We report here the density, formation energy, net spin moment per atom and mean nearest-neighbour distance of 7 crystals of space group C2/m that contain iron, as calculated at the PBEsol level in GPAW.

| crystal | density (g/cm³) | formation energy (eV/atom) | net moment per atom (μB) | mean nearest-neighbour distance (Å) |
|---|---|---|---|---|
| TaFeO4 | 6.47 | −2.14 | 0.83 | 1.91 |
| BaFe2P2Br2 | 5.13 | −0.55 | 0.38 | 2.38 |
| Mn3Ga2Fe3 | 8.45 | −0.05 | 1.24 | 2.50 |
| MnFe2 | 8.79 | −0.01 | 0.00 | 2.43 |
| Mn3Fe4Co | 8.50 | 0.07 | 1.68 | 2.41 |
| Mn3Fe4Ni | 8.47 | 0.11 | 1.59 | 2.42 |
| In6FeMo | 8.90 | 0.28 | 0.31 | 2.88 |

Broadly speaking, the density follows the mean nearest-neighbour distance: where one is larger, the other is usually higher. The comparison of Mn3Ga2Fe3 with Mn3Fe4Co runs counter to this trend. Although Mn3Ga2Fe3 has the larger mean nearest-neighbour distance of the two (2.50 Å against 2.41 Å), its density is lower (8.45 g/cm³ against 8.50 g/cm³). The mean nearest-neighbour distance of BaFe2P2Br2 (2.38 Å) is close to that of Mn3Fe4Co (2.41 Å), whereas their densities differ appreciably (5.13 g/cm³ and 8.50 g/cm³).